Point defects in crystals that contain germanium: defect formation energy and outward shift of the neighbours

We calculate the defect formation energy and outward shift of the neighbours of 7 point defects in crystals that contain germanium with r2SCAN in VASP 6.6.1 and collect the values in the table below.

| crystal | crystal structure | defect | defect formation energy (eV) | mean outward shift of neighbours (Å) |
|---|---|---|---|---|
| Si4Ge5Sn | Cm | Si-on-Ge antisite (site 3 of 5), cell of 30 atoms | 0.011 | -0.036 |
| Si6GeC5 | Pmm2 | C-on-Si antisite (site 2 of 4), cell of 48 atoms | 2.624 | -0.236 |
| Si5Ge3 | Cmm2 | Si vacancy (site 3 of 3), cell of 31 atoms | 3.517 | -0.239 |
| Si2GeSnC2 | Cm | Sn-on-Ge antisite, cell of 36 atoms | 1.535 | 0.119 |
| ZnGeP2 | I-42d | Zn vacancy, cell of 31 atoms | 3.378 | -0.125 |
| Si4Ge2SnC3 | P3m1 | Si-on-Ge antisite (site 2 of 2), cell of 30 atoms | -0.258 | -0.029 |
| Si7Ge | Cm | Ge-on-Si antisite (site 7 of 7), cell of 32 atoms | -0.153 | 0.032 |

The Si vacancy in Si5Ge3 shows the smallest outward shift of the neighbours, -0.239 Å, and the Sn-on-Ge antisite in Si2GeSnC2 the largest, 0.119 Å. A larger outward shift of the neighbours tends to go with a lower defect formation energy. Compare the Sn-on-Ge antisite in Si2GeSnC2 with the Si-on-Ge antisite in Si4Ge2SnC3: the Sn-on-Ge antisite in Si2GeSnC2 has the larger outward shift of the neighbours (0.119 Å versus -0.029 Å) but the higher defect formation energy (1.535 eV versus -0.258 eV). Crystals that contain tin (3 of them) reach a mean outward shift of the neighbours of 0.018 Å, against -0.142 Å for the rest.

The defects are neutral, and their energies refer to atoms exchanged with the pure elements.